## Mean nearest-neighbour distance, lattice parameter c and density in a set of crystals of space group P2 that contain silicon

This section reports calculated mean nearest-neighbour distance, lattice parameter c and density for 8 crystals of space group P2 that contain silicon. All values come from rev-vdW-DF2 calculations carried out in CP2K 2026.2.

| crystal | mean nearest-neighbour distance (Å) | c (Å) | density (g/cm³) |
|---|---|---|---|
| NbVWSi6 | 2.5183 | 4.69 | 6.65 |
| NbVMoSi6 | 2.5190 | 4.69 | 5.47 |
| TiNbVSi6 | 2.5311 | 4.72 | 4.76 |
| TaNbVSi6 | 2.5344 | 4.76 | 6.44 |
| HfNbVSi6 | 2.5544 | 4.81 | 6.19 |
| HfTiTa2Si8 | 2.5692 | 4.98 | 7.56 |
| HfTiNb2Si8 | 2.5745 | 4.99 | 5.87 |
| HfTa2Si2Ge4 | 2.6499 | 4.99 | 9.99 |

A mean lattice parameter c of 4.73 Å is found for the 5 crystals that contain vanadium, and one of 4.99 Å for those that do not. Crystals with a larger lattice parameter c tend, on the whole, to have a larger mean nearest-neighbour distance as well.